The values below are calculated with PBEsol in the unnamed code and cover the density, c-axis lattice thermal conductivity at 300 K and mean nearest-neighbour distance of 11 crystals that contain nitrogen.

\begin{tabular}{lrrrr}
\hline
crystal & structure & density (g/cm³) & c-axis lattice thermal conductivity at 300 K (W/(m K)) & mean nearest-neighbour distance (Å) \\
\hline
MgZrN2 & R-3m & 5.265 & 11.77 & 2.23 \\
Ga3In2N5 & R3m & 6.509 & 29.57 & 1.99 \\
Al2In3N5 & I-4m2 & 5.857 & 30.09 & 2.03 \\
Ga2In5N7 & R3m & 6.727 & 34.77 & 2.07 \\
Ga5InN6 & P3m1 & 6.303 & 47.95 & 1.96 \\
InN & R3m & 6.905 & 66.78 & 2.16 \\
AlN & NiAs type & 4.024 & 78.50 & 2.04 \\
Ga3AlN4 & R3m & 5.438 & 81.03 & 1.92 \\
AlGa4N5 & R3m & 5.575 & 83.92 & 1.93 \\
AlGa7N8 & P3m1 & 5.781 & 131.09 & 1.93 \\
Si3N4 & P6\_3/m & 3.179 & 256.53 & 1.74 \\
\hline
\end{tabular}

The c-axis lattice thermal conductivity at 300 K mostly decreases as the mean nearest-neighbour distance increases: a larger mean nearest-neighbour distance usually comes with a lower c-axis lattice thermal conductivity at 300 K. The tendency does not hold for InN and Ga3In2N5. With a mean nearest-neighbour distance of 2.16 Å, InN exceeds Ga3In2N5 (1.99 Å) in this respect, but its c-axis lattice thermal conductivity at 300 K of 66.78 W/(m K) is higher than that of Ga3In2N5, which is 29.57 W/(m K). Crystals that contain indium, 5 in number, reach a mean c-axis lattice thermal conductivity at 300 K of 41.83 W/(m K), while the others reach 107.14 W/(m K). Si3N4 has the highest c-axis lattice thermal conductivity at 300 K in the table (256.53 W/(m K)), and MgZrN2 has the lowest c-axis lattice thermal conductivity at 300 K (11.77 W/(m K)).